## Results for crystals of three elements: density, net spin moment per atom and density of states near the Fermi level

For 17 crystals of three elements, the table lists density, net spin moment per atom and density of states near the Fermi level. These are calculated values, obtained with PBEsol in VASP 6.6.1. I worked out the mean atomic mass from each formula, so it isn't a product of the calculations.

| crystal | structure | density (g/cm³) | net moment per atom (μB) | mean atomic mass (u) | DOS within 0.2 eV of the Fermi level (states/eV per atom) |
|---|---|---|---|---|---|
| Zn4CuO5 | Imm2 | 5.731 | 0.092 | 41 | 0.398 |
| NaRu3Si2 | P6/mmm | 6.698 | 0.233 | 64 | 1.008 |
| Ni6AuHg | P-6m2 | 12.611 | 0.297 | 94 | 1.413 |
| Cs3ErBr6 | Fm-3m | 3.884 | 0.300 | 105 | 0.838 |
| Mn3FeSi4 | R3 | 6.264 | 0.337 | 42 | 0.762 |
| TaCrN2 | R-3m | 11.470 | 0.432 | 65 | 0.483 |
| CdCoO3 | P4/mmm | 7.114 | 0.476 | 44 | 0.580 |
| Zr2CrN | P6_3/mmc | 6.812 | 0.493 | 62 | 0.610 |
| Co2Cu2N | P4/mmm | 8.221 | 0.553 | 52 | 1.204 |
| TiVO3 | cubic perovskite | 4.467 | 0.600 | 29 | 0.772 |
| NbZn2Fe | P4/mmm | 8.337 | 0.601 | 70 | 0.551 |
| Co2Ir2Ru | I4/mmm | 15.980 | 0.629 | 121 | 1.110 |
| AlCoRh | Pmmm | 6.739 | 0.674 | 63 | 0.862 |
| Co2CuAg | P2/m | 9.756 | 0.817 | 72 | 1.059 |
| CaScFe4 | F-43m | 6.061 | 0.899 | 51 | 0.851 |
| KMnSe2 | R3m | 4.472 | 1.000 | 63 | 0.500 |
| Fe2CoPd5 | P4/mmm | 10.836 | 1.219 | 88 | 0.712 |

The net spin moment per atom does not follow the mean atomic mass in any clear way in this set. The 4 crystals that contain iron have a mean net spin moment per atom of 0.764 μB, compared with 0.507 μB for the rest. Of all the crystals here, Fe2CoPd5 has the largest net spin moment per atom (1.219 μB) and Zn4CuO5 the smallest (0.092 μB).